Below are the substitution energy, distance to the site's neighbours, gap between filled and empty levels and change in volume per atom of 11 vanadium-doped crystals, each obtained from an r2SCAN calculation in the unnamed plane-wave code.

| crystal | crystal structure | defect | substitution energy (eV) | mean distance to neighbours (Å) | gap between filled and empty levels (eV) | change in volume (%) |
|---|---|---|---|---|---|---|
| BaSr2Ti3O9 | P-3m1 | V-doped, cell of 45 atoms | 2.426 | 1.93 | 0.0 | -0.550 |
| CaTiO3 | Pnma | V-doped, cell of 40 atoms | 2.253 | 1.93 | 0.5 | -0.341 |
| MgZnW2O8 | P2 | V-doped, cell of 48 atoms | 2.180 | 1.92 | 0.0 | -0.683 |
| Si2N2O | Cmc2_1 | V-doped, cell of 40 atoms | 1.792 | 1.83 | 1.0 | 1.475 |
| Nb2O5 | C2/c | V-doped, cell of 28 atoms | 1.770 | 1.93 | 2.6 | -1.649 |
| CaMoO4 | I4_1/a | V-doped, cell of 48 atoms | 1.371 | 1.72 | 0.0 | -0.288 |
| MgZnSi2O6 | R3 | V-doped, cell of 40 atoms | 1.216 | 1.91 | 1.0 | 1.696 |
| Mo3Te4 | R-3 | V-doped, cell of 28 atoms | 0.025 | 2.74 | 0.0 | -1.111 |
| GaN | wurtzite | V-doped, cell of 48 atoms | 0.008 | 1.98 | 0.8 | 0.350 |
| CdGeP2 | I-42d | V-doped, cell of 32 atoms | -0.102 | 2.31 | 0.3 | -0.065 |
| Ge2SnO6 | C2/c | V-doped, cell of 36 atoms | -2.078 | 1.96 | 0.9 | -1.054 |

Across these crystals, the gap between filled and empty levels does not follow the change in volume per atom in any clear way. All defects are taken as neutral, with energies for atoms exchanged with the pure elements.